Sheets that contain molybdenum compared by electron affinity and ionisation energy

We calculated the electron affinity and ionisation energy of 7 sheets that contain molybdenum with PBE0@PBE in GPAW, and the results are listed below. The crystal structures had been relaxed beforehand with PBE+D3(BJ).

| crystal | form | electron affinity (eV) | ionisation energy (eV) |
|---|---|---|---|
| MoTeS | single layer | 3.28 | 5.6 |
| MoS2 | 2 layers | 3.56 | 6.0 |
| CdMoTeO6 | single layer | 3.86 | 9.3 |
| ZrMo2O8 | single layer | 4.62 | 10.4 |
| MoTeSe | 2 layers | 2.95 | 4.6 |
| WMoSe4 | single layer | 2.98 | 5.7 |
| WMoS4 | 2 layers | 3.48 | 5.9 |

The electron affinity and the ionisation energy mostly go up together in this table: a larger electron affinity usually comes with a higher ionisation energy. Not every crystal fits, though. MoTeS has a larger electron affinity than WMoSe4 (3.28 eV against 2.98 eV), yet a lower ionisation energy (5.6 eV against 5.7 eV).